This entry records the Debye temperature, mean nearest-neighbour distance and formation energy of 11 crystals of space group Cm. The values came from PET-OMAD-S calculations run in UPET.

```
crystal        elastic Debye temperature (K)  mean nearest-neighbour distance (Å)  formation energy (eV/atom)
Na2HgSnSe3S                           144.13                                2.609                      −0.605
Li2Ga2Se3S                            235.63                                2.352                      −0.792
AlGaIn2Sb2As2                         237.37                                2.569                      −0.155
Mg4ZnHgSe2S4                          243.63                                2.439                      −1.049
Ge7Sn3C2                              293.57                                2.280                       0.426
Al4Ga3InAs2P6                         384.34                                2.383                      −0.417
Al4Ga4P7N                             454.98                                2.250                      −0.449
Ti3Mo3Si5                             458.68                                2.436                      −0.377
Sc3Al2GaN6                            592.84                                1.949                      −1.408
Al2Ga3InN6                            603.82                                1.929                      −0.772
Sc3AlGaN5                             804.57                                2.121                      −1.505
```

Sc3AlGaN5 came out with the highest Debye temperature (804.57 K), while Na2HgSnSe3S had the lowest Debye temperature (144.13 K). The table showed a tendency for the Debye temperature to be lower in crystals whose mean nearest-neighbour distance was larger.

Against this tendency, the Debye temperature of Ti3Mo3Si5 (458.68 K) was higher than that of Ge7Sn3C2 (293.57 K), even though Ti3Mo3Si5 had the larger mean nearest-neighbour distance (2.436 Å against 2.280 Å). The 4 crystals that contain nitrogen had a mean Debye temperature of 614.05 K. The others had a mean of 285.34 K.